Here we look at 11 crystals of space group P1. Their shear modulus, formation energy and mean nearest-neighbour distance were calculated in UPET with PET-OMat-S, and the table below shows the results. Unlike the other columns, the mean atomic mass was not calculated but simply follows from the formula of each crystal. Calculations of this kind do not show whether all of these crystals can actually be made, and some of them exist only on paper.

| crystal | shear modulus (GPa) | formation energy (eV/atom) | mean nearest-neighbour distance (Å) | mean atomic mass (u) |
|---|---|---|---|---|
| ZrHf2Si3N8 | 76.0 | −1.193 | 1.808 | 46.04 |
| Fe4SbAs3S4 | 100.3 | −0.411 | 2.265 | 58.18 |
| SiSnC8 | 199.6 | 0.762 | 1.645 | 24.29 |
| Al3Co8Si5 | 107.3 | −0.586 | 2.314 | 43.30 |
| TaVTe5Se3 | 21.0 | −0.318 | 2.726 | 110.68 |
| Cd2GeSnAs4 | 18.9 | −0.055 | 2.550 | 89.48 |
| AuPtGe7Sn | 23.0 | −0.013 | 2.656 | 101.92 |
| Zn4Hg5Te6S3 | 16.7 | −0.289 | 2.592 | 118.12 |
| SiGe10Pb | 31.7 | 0.195 | 2.529 | 80.13 |
| Mg4Si3GeN8 | 101.4 | −1.078 | 1.845 | 22.89 |
| Ni4Bi3AsP4 | 36.6 | −0.111 | 2.376 | 88.38 |

The shear modulus ranges from 16.7 GPa for Zn4Hg5Te6S3 up to 199.6 GPa for SiSnC8. If you plot the shear modulus against the mean atomic mass, most points follow a falling trend, so a higher mean atomic mass usually means a lower shear modulus. You can see an exception in Fe4SbAs3S4 and ZrHf2Si3N8: Fe4SbAs3S4 has the higher mean atomic mass of the two, 58.18 u compared with 46.04 u, and still its shear modulus (100.3 GPa) is higher than that of ZrHf2Si3N8 (76.0 GPa). If we split the table into the 5 crystals that contain silicon and the remaining ones, the mean shear modulus is 103.2 GPa for the first group and 36.1 GPa for the second.